The formation energy, volume per atom and effective hole mass of 9 crystals of space group Cm are given in the table below. None of these values is measured: each was calculated with PBEsol in VASP.

```
crystal        formation energy (eV/atom)  volume per atom (Å³)  hole mass (mₑ)
AlGa3InAsP4                        -0.368                 21.60           0.210
Al2Ga4SbAs3P2                      -0.306                 22.79           0.191
Al2GaInSb2AsP                      -0.196                 26.39           0.127
B3SbAsP                             0.026                 14.16           0.252
Al4In2SbAs3P2                      -0.310                 24.64           0.191
Mg2MoSiO7                          -2.584                 11.98           3.200
Y2Al3BN6                           -1.224                 11.65           1.391
MgZn2Cd2O5                         -1.525                 13.41           0.327
Al3Ga2As2P3                        -0.450                 21.28           0.246
```

On the whole, crystals with a larger effective hole mass have a smaller volume per atom, although the pattern is not perfect. Mg2MoSiO7 and Y2Al3BN6 are a case where the tendency fails, since Mg2MoSiO7 has the larger effective hole mass (3.200 mₑ compared with 1.391 mₑ) but a volume per atom that is larger (11.98 Å³ compared with 11.65 Å³). The 6 crystals that contain phosphorus have a mean volume per atom of 21.81 Å³, whereas the others have a mean of 12.35 Å³.